**Films that contain scandium: minimum direct gap and ionisation energy**

For 8 films that contain scandium, the table gives the minimum direct gap and ionisation energy obtained from PBE calculations in VASP 6.6.1.

| crystal | crystal structure | film | minimum direct gap (eV) | ionisation energy (eV) |
|---|---|---|---|---|
| Sc2TaNbO8(010) | Cmmm | 3.5 Å | 2.291 | 6.385 |
| Sc5AlN6(100) | C2/m | 14.2 Å | 0.198 | 3.153 |
| Sc2InN3(10-10) | – | 11 Å, N at the surface | 0.387 | 3.732 |
| Sc2GeTe2Se2(100) | Imm2 | 8.4 Å | 0.638 | 4.635 |
| ScTaO4(001) | P2/c | 5.1 Å | 2.954 | 6.818 |
| Sc2Se3(010) | Pnma | 3.8 Å | 2.174 | 6.246 |
| ScNbO4(001) | I4_1/a | 10.6 Å | 3.397 | 7.605 |
| YSc2In2N5(010) | Imm2 | 7.0 Å | 1.206 | 3.920 |

Of all entries, ScNbO4(001) shows the largest minimum direct gap and Sc5AlN6(100) the smallest, with 3.397 eV and 0.198 eV respectively. Taken over the whole table, a larger minimum direct gap is mostly found together with a higher ionisation energy. The tendency does not hold for Sc2GeTe2Se2(100) and YSc2In2N5(010). Of the two, Sc2GeTe2Se2(100) has the higher ionisation energy (4.635 eV against 3.920 eV), while its minimum direct gap is smaller: 0.638 eV against 1.206 eV. Averaged over the 3 crystals that contain oxygen, the minimum direct gap comes to 2.881 eV. For the others the mean is 0.921 eV.